Using GPAW at the PBE level, we have calculated the electron affinity and band gap of 17 films that contain selenium, and the table below sets them side by side.

```
crystal              crystal structure                     film  electron affinity (eV)  band gap (eV)
MgSe(110)                  zinc blende                    6.3 Å                    3.33            2.6
Cd3Te2Se(010)                     Imm2                   13.8 Å                    4.29            1.1
ZrSnSe4(110)                      Imma                    5.4 Å                    4.92            0.7
ZnSe(10-10)                   wurtzite                   14.0 Å                    4.14            1.5
In2Se3(0001)                      R-3c                   12.6 Å                    5.86            0.3
Mg4Te3Se(010)                       Cm                    6.8 Å                    3.21            2.6
BaSe(110)                    rock salt                   18.9 Å                    2.26            1.6
Pb6SeS5(100)                      C2/m                   12.8 Å                    3.43            1.1
Li3PSe2S2(100)                 P-42_1m                    6.2 Å                    3.45            2.4
Hg5Te3Se2(100)                      C2                   20.5 Å                    5.16            0.2
Pb3TeSe2(100)                     Immm                    8.9 Å                    3.80            0.8
Cd6TeSe2S3(10-10)                 P31m                   13.0 Å                    4.42            1.3
Li5Ga5Te8Se2(11-20)                  –  11 Å, Se at the surface                    4.49            0.7
ZnAg2SiSe4(100)                    I-4                   12.0 Å                    4.54            1.2
TeSe(100)                           C2                   22.0 Å                    4.62            0.6
Cd5Se2S3(010)                       Cm                    8.5 Å                    4.36            1.5
CdSe(110)                  zinc blende                   13.2 Å                    4.58            1.1
```

The table suggests that the electron affinity generally runs against the band gap: crystals whose band gap is larger mostly have an electron affinity that is smaller. The tendency does not hold for Cd5Se2S3(010) and Pb6SeS5(100). With a larger band gap (1.5 eV against 1.1 eV), Cd5Se2S3(010) still has a larger electron affinity (4.36 eV against 3.43 eV).